**Band gaps of crystals that contain antimony**

Computed with HSEsol (VASP 6.6.1): band gaps for 13 crystals that contain antimony. Relaxation was done separately, with PBE. Only the mean atomic mass is not a calculated value. It follows from the formula.

| crystal | structure | mean atomic mass (u) | band gap (eV) |
|---|---|---|---|
| Al3SbAsP | Cm | 51 | 1.514 |
| Ga4SbAsP2 | Cm | 67 | 0.769 |
| Ga7Sb3P4 | R3 | 70 | 1.391 |
| Ga7Sb3AsP3 | R3 | 73 | 1.185 |
| InBSbAs | Pmm2 | 81 | 0.000 |
| Al3In3Sb4P2 | Cm | 81 | 0.239 |
| Ga2SbAs | R3m | 84 | 0.000 |
| GaInSbAs | R3m | 95 | 0.184 |
| SrHfSb2S2 | P4mm | 96 | 0.000 |
| In4SbAs3 | P-43m | 101 | 0.000 |
| LaZnSbSe | P4/nmm | 101 | 0.000 |
| HfCdSbN | P3m1 | 107 | 0.636 |
| GeSnSb2Te5 | Cm | 119 | 0.000 |

The mean atomic mass and the band gap tend to move in opposite directions: higher mean atomic mass, smaller band gap. One exception is HfCdSbN. Its mean atomic mass is higher than that of InBSbAs (107 u vs 81 u), but its band gap is larger (0.636 eV vs 0.000 eV). Mean band gap: 1.020 eV for the 5 crystals that contain phosphorus, 0.103 eV for the others.